For 9 films that contain platinum, the table reports the work function, mean nearest-neighbour distance and surface energy, computed at the PBEsol level in SIESTA.

<table>
<tr><th>crystal</th><th>crystal structure</th><th>film</th><th>work function (eV)</th><th>mean nearest-neighbour distance (Å)</th><th>surface energy (J/m²)</th></tr>
<tr><td>BaPt(11-20)</td><td>NiAs type</td><td>10.0 Å</td><td>1.3</td><td>2.86</td><td>0.9</td></tr>
<tr><td>LiLu2Pt(110)</td><td>Heusler</td><td>4.8 Å</td><td>2.8</td><td>2.78</td><td>1.3</td></tr>
<tr><td>PtSn(11-20)</td><td>NiAs type</td><td>6.2 Å</td><td>4.5</td><td>2.69</td><td>1.3</td></tr>
<tr><td>PtO(101)</td><td>P4_2/mmc</td><td>5.3 Å</td><td>5.5</td><td>1.89</td><td>1.1</td></tr>
<tr><td>Pd3Pt2(001)</td><td>Immm</td><td>13.9 Å</td><td>4.9</td><td>2.70</td><td>2.1</td></tr>
<tr><td>NiPtGe2(010)</td><td>P2_1/m</td><td>7.2 Å</td><td>4.6</td><td>2.38</td><td>1.7</td></tr>
<tr><td>In2Pt(111)</td><td>antifluorite</td><td>7.5 Å</td><td>4.0</td><td>2.77</td><td>1.0</td></tr>
<tr><td>PtTeSe(11-20)</td><td>P3m1</td><td>7.8 Å</td><td>5.1</td><td>2.54</td><td>1.0</td></tr>
<tr><td>PtSi(010)</td><td>Pnma</td><td>5.4 Å</td><td>4.8</td><td>2.39</td><td>1.8</td></tr>
</table>

A larger work function goes, for most of the crystals, with a smaller mean nearest-neighbour distance. Pd3Pt2(001) and NiPtGe2(010) run against the tendency: with a work function of 4.9 eV against 4.6 eV, Pd3Pt2(001) has the larger work function, whereas its mean nearest-neighbour distance, 2.70 Å against 2.38 Å, is larger. The work function ranges from 1.3 eV for BaPt(11-20) to 5.5 eV for PtO(101).